# Calculated lattice parameter a, minimum optical phonon frequency and density: crystals of space group I4/mmm that contain germanium

What the table holds is the lattice parameter a, minimum optical phonon frequency and density of 11 crystals of space group I4/mmm that contain germanium, and every value comes from a SevenNet-l3i5 calculation run in SevenNet 0.13.0.

\begin{tabular}{lrrr}
\hline
crystal & a (Å) & min. optical phonon at Γ (cm⁻¹) & density (g/cm³) \\
\hline
Ge2BC2 & 3.37 & -388 & 5.3 \\
GeSn4S5 & 4.08 & -115 & 4.9 \\
Ge2SnS3 & 3.96 & -87 & 4.5 \\
TaGe2 & 3.43 & 120 & 10.8 \\
Zr2GeO6 & 3.57 & -212 & 6.0 \\
NbGe2 & 3.43 & 131 & 7.9 \\
WGe2 & 3.34 & 122 & 11.8 \\
ThMn2Ge2 & 4.03 & 95 & 9.2 \\
MoGe2 & 3.34 & 146 & 8.7 \\
Co4NiGe10 & 3.98 & 40 & 7.6 \\
ThNi2Ge2 & 4.18 & -40 & 9.7 \\
\hline
\end{tabular}

If we look down the minimum optical phonon frequency column, MoGe2 has the highest minimum optical phonon frequency, 146 cm⁻¹, while Ge2BC2 has the lowest minimum optical phonon frequency, -388 cm⁻¹. As a rough rule in this table, a higher density goes along with a higher minimum optical phonon frequency, with some exceptions.

Take TaGe2 and MoGe2, though. The density of TaGe2 is higher, 10.8 g/cm³ to 8.7 g/cm³, but its minimum optical phonon frequency, at 120 cm⁻¹, is lower than the 146 cm⁻¹ of MoGe2. If you put ThNi2Ge2 next to NbGe2, you see the tendency fail again. The density of ThNi2Ge2 is higher (9.7 g/cm³ against 7.9 g/cm³), but its minimum optical phonon frequency (-40 cm⁻¹) is lower than that of NbGe2 (131 cm⁻¹). Here's how to read the minus signs in the frequency column: each one marks an imaginary phonon frequency. Where those show up, the structure isn't stable in the form we computed.